Using VASP 6.6.1 with PBE, I obtained density and volume per atom for 8 crystals of space group P-1. These are listed in the table. The column with the mean atomic mass comes from the formulas, not from the calculations.

```
crystal  density (g/cm³)  mean atomic mass (u)  volume per atom (Å³)
H6C3NO               1.1                   6.6                  9.54
NaCuH4               1.8                  15.1                 13.78
NaSr                 1.9                  55.3                 48.65
CaB6                 1.9                  15.0                 12.80
NaP3                 2.1                  29.0                 22.45
Sr4GeN4              4.7                  53.2                 18.63
In2S                 5.5                  87.2                 26.57
In                   6.9                 114.8                 27.45
```

Crystals with a higher mean atomic mass mostly have a higher density as well. NaSr and NaP3 are an exception. NaSr has the higher mean atomic mass (55.3 u against 29.0 u). Yet its density is lower, at 1.9 g/cm³ against 2.1 g/cm³. Why is NaSr less dense than NaP3 when its atoms are heavier? They take up more room, 48.65 Å³ per atom compared with 22.45 Å³, and density is mean atomic mass over volume per atom. The largest value of density in this set, 6.9 g/cm³, is that of In. The smallest, 1.1 g/cm³, is that of H6C3NO.